A look at density of states near the Fermi level and Fermi velocity in crystals of two elements

Calculations with r2SCAN, run in VASP, supplied the density of states near the Fermi level and Fermi velocity of the 8 crystals of two elements collected in the table below. The geometry of each crystal came from an earlier relaxation with rev-vdW-DF2, a method other than the one used for the values here. The mean atomic mass does not come from the calculations at all but simply from the composition in the formula.

\begin{tabular}{lrrr}
\hline
crystal & mean atomic mass (u) & DOS within 0.2 eV of the Fermi level (states/eV per atom) & mean Fermi velocity (×10⁵ m/s) \\
\hline
SnC (rock salt) & 65.4 & 0.4 & 6.825 \\
GePb (R-3m) & 139.9 & 0.4 & 10.139 \\
SnC (WC type) & 65.4 & 0.4 & 8.237 \\
CuO (P4/nmm) & 39.8 & 0.5 & 5.036 \\
GaSb (rock salt) & 95.7 & 0.6 & 11.545 \\
CuBr2 (C2/m) & 74.5 & 0.7 & 3.401 \\
FeCl2 (R-3m) & 42.2 & 0.7 & 1.671 \\
CuO (wurtzite) & 39.8 & 1.1 & 2.300 \\
\hline
\end{tabular}

There is a general trend linking the two properties. Crystals whose density of states near the Fermi level is higher mostly have a Fermi velocity that is lower. The comparison between GaSb and SnC (rock salt) breaks the pattern. The density of states near the Fermi level is 0.6 states/eV per atom for GaSb and 0.4 states/eV per atom for SnC (rock salt), but the Fermi velocity of GaSb, 11.545 ×10⁵ m/s, is higher than the 6.825 ×10⁵ m/s found for SnC (rock salt). Taken as a group, the 3 crystals that contain copper reach an average density of states near the Fermi level of 0.8 states/eV per atom, whereas the rest average 0.5 states/eV per atom.